For 14 crystals of space group C2/m, we calculated the formation energy and density of states near the Fermi level with PBEsol, using VASP, and collect the results in the following table.

```
crystal      formation energy (eV/atom)  DOS within 0.2 eV of the Fermi level (states/eV per atom)
CoNi6                           -0.0037                                                      1.336
Ni3Sn4                          -0.2986                                                      0.407
HfNb3N4                         -1.2973                                                      0.376
Ni5Pd                            0.0379                                                      1.652
Nb3Mo5                          -0.0849                                                      0.527
Ta2Co3IrRu2                     -0.2686                                                      0.980
TiAl6Ni                         -0.2762                                                      0.420
Sr2ScRuO6                       -2.5967                                                      0.255
InCo2CuO4                       -0.9420                                                      0.425
CdHg4Te3Se2                     -0.1281                                                      0.493
Zr6Al2CO                        -1.0203                                                      0.635
HfTa3C4                         -0.7883                                                      0.284
Ta2Nb3P5                        -0.6302                                                      0.636
Ti3Mo5                          -0.1040                                                      0.977
```

Of all entries, Ni5Pd shows the highest formation energy, at 0.0379 eV/atom, while Sr2ScRuO6 shows the lowest formation energy, at -2.5967 eV/atom. Looking down the table, one sees that the formation energy mostly follows the density of states near the Fermi level: crystals with a higher density of states near the Fermi level usually have a higher formation energy. The trend does not hold for Zr6Al2CO and Ni3Sn4. Although Zr6Al2CO has the higher density of states near the Fermi level of the two (0.635 states/eV per atom against 0.407 states/eV per atom), its formation energy is lower than that of Ni3Sn4 (-1.0203 eV/atom against -0.2986 eV/atom). The tendency is broken again by Ta2Co3IrRu2 and Nb3Mo5. For Ta2Co3IrRu2 we find a higher density of states near the Fermi level than for Nb3Mo5, namely 0.980 states/eV per atom against 0.527 states/eV per atom, and yet a formation energy of -0.2686 eV/atom, which is lower than the -0.0849 eV/atom found for Nb3Mo5. The mean formation energy is -1.5197 eV/atom for the 3 crystals that contain oxygen and -0.3493 eV/atom for all other entries.